Computed ionisation energy and electron affinity for a set of films that contain germanium

The table lists the ionisation energy and electron affinity of 12 films that contain germanium, calculated with PBE in CP2K 2026.2. Prior to these calculations, all structures were relaxed with PBEsol.

```
crystal         crystal structure              film  ionisation energy (eV)  electron affinity (eV)
Ge2SnC3(010)                 Imm2   5.0 Å, H-capped                    4.41                     1.8
Si3GeC(010)                    Cm             7.1 Å                    4.78                     4.7
Y2HfGeO7(010)                  Cm             4.6 Å                    4.91                     1.7
Ge4TeSeS2(010)                 Cm             7.9 Å                    4.94                     4.1
GeSnTeSe(010)                  Cm             6.3 Å                    4.57                     4.1
SiGe5(010)                   Imm2  18.0 Å, H-capped                    4.38                     3.8
ZrPtGe(110)          half-Heusler             4.3 Å                    3.99                     3.9
SiGe2C(11-20)                P3m1             7.0 Å                    4.63                     4.4
TiPtGe(110)          half-Heusler            10.5 Å                    4.22                     4.1
SiGe4Sn(100)                 Imm2   8.2 Å, H-capped                    4.46                     3.7
CaLi2GeO4(100)              I-42m             7.7 Å                    7.00                     3.6
SiGe3Sn2(100)                Imm2   4.2 Å, H-capped                    4.80                     3.7
```

When the crystals are ordered by electron affinity, the values of the ionisation energy show no clear trend. The ionisation energy ranges from 3.99 eV for ZrPtGe(110) to 7.00 eV for CaLi2GeO4(100).